Results for crystals of space group P222_1: volume per atom, formation energy and density

Using VASP 6.6.1 at the PBE level, we calculated the volume per atom, formation energy and density of 12 crystals of space group P222_1. The table summarizes the results. The column of mean atomic mass is derived from the formula alone.

```
crystal     mean atomic mass (u)  volume per atom (Å³)  formation energy (eV/atom)  density (g/cm³)
HfSiSnO6                    46.8                20.418                       -2.46              3.8
ZrSnSe2S2                   72.0                33.734                       -0.72              3.5
VCrS4                       38.5                25.145                       -0.50              2.5
CdHgSeS                    106.0                28.402                       -0.39              6.2
AlInSbAs                    84.6                29.645                       -0.21              4.7
GaInSbAs                    95.3                29.844                       -0.18              5.3
BC2N                        12.2                 5.929                       -0.17              3.4
GaInSbP                     84.3                28.106                       -0.16              5.0
BC2O                        12.7                 7.271                        0.03              2.9
BPC2                        16.5                 8.345                        0.18              3.3
TiSi2Ge4Sn                  64.2                24.514                        0.20              4.3
GaInSbN                     80.1                22.484                        0.20              5.9
```

- With 33.734 Å³, ZrSnSe2S2 shows the largest volume per atom. BC2N shows the smallest, with 5.929 Å³.
- In most cases, the volume per atom is larger where the mean atomic mass is higher.
- Compared with ZrSnSe2S2, CdHgSeS has a higher mean atomic mass, 106.0 u against 72.0 u, and nevertheless a smaller volume per atom, 28.402 Å³ against 33.734 Å³.
- Averaged over the 3 crystals that contain boron, the volume per atom is 7.182 Å³. The remaining crystals average 26.921 Å³.
- Along the series GaInSbN 22.484 Å³, GaInSbP 28.106 Å³, GaInSbAs 29.844 Å³, where one element moves down its group, the volume per atom rises at each step.

The calculations leave open whether every crystal listed can be made. A number of them have not been realised outside computation.